### Films with (010) faces, calculated ionisation energy, electron affinity and band gap

Below are ionisation energy, electron affinity and band gap of 9 films with (010) faces, all computed with PBE in CP2K. The geometries come from an earlier relaxation with PBEsol.

```
crystal	crystal structure	film	ionisation energy (eV)	electron affinity (eV)	band gap (eV)
In6AsP5(010)	Cm	6.3 Å	5.20	4.69	0.51
Sc2Sb2Te5Se(010)	Cm	4.0 Å	4.94	3.99	0.95
GeSnTeSe(010)	Cm	10.4 Å	4.51	3.99	0.53
Ge5Te3S2(010)	Cm	8.0 Å	4.72	3.94	0.78
ZnSb(010)	Pbca	7.7 Å	4.44	3.88	0.55
Si3Ge2Sn(010)	Imm2	6.0 Å, H-capped	4.32	3.24	1.08
YSc3InN5(010)	Imm2	4.6 Å	3.68	2.62	1.06
BaSeO3(010)	P2_1/m	8.5 Å	5.96	2.39	3.57
BaCSNCl(010)	P2_1/m	9.1 Å	5.71	1.71	3.99
```

Crystals with a larger band gap mostly have a smaller electron affinity. Sc2Sb2Te5Se(010) and ZnSb(010) break the pattern. The band gap of Sc2Sb2Te5Se(010) is larger (0.95 eV against 0.55 eV), but its electron affinity is larger (3.99 eV against 3.88 eV). The band gap is largest for BaCSNCl(010), at 3.99 eV, and smallest for In6AsP5(010), at 0.51 eV.